Computed Young's modulus, density and bulk modulus of crystals that contain platinum

Calculations with SevenNet-l3i5 in SevenNet 0.13.0 yield the Young's modulus, density and bulk modulus for 6 crystals that contain platinum. These values make up the table.

| crystal | structure | Young's modulus (GPa) | density (g/cm³) | bulk modulus (GPa) |
|---|---|---|---|---|
| Al3NiPtRh | P4mm | 84.5 | 8.9 | 183.31 |
| Ni3PtSi2Sn2 | Pm | 88.3 | 9.1 | 132.08 |
| Fe6CoPt | P4/mmm | 160.7 | 10.1 | 242.28 |
| AlCuAgPt | Pmmm | 110.4 | 11.1 | 153.12 |
| NiPtSi | P6_3/mmc | 143.8 | 12.2 | 234.87 |
| CoNi2Pt | Pmmm | 212.6 | 12.6 | 228.77 |

Where the Young's modulus is higher, the density is usually higher too. One exception is Fe6CoPt. Its Young's modulus of 160.7 GPa exceeds the 110.4 GPa of AlCuAgPt, but its density (10.1 g/cm³) is lower than that of AlCuAgPt (11.1 g/cm³). Of all crystals in the table, CoNi2Pt has the highest density, at 12.6 g/cm³. The lowest density belongs to Al3NiPtRh, at 8.9 g/cm³.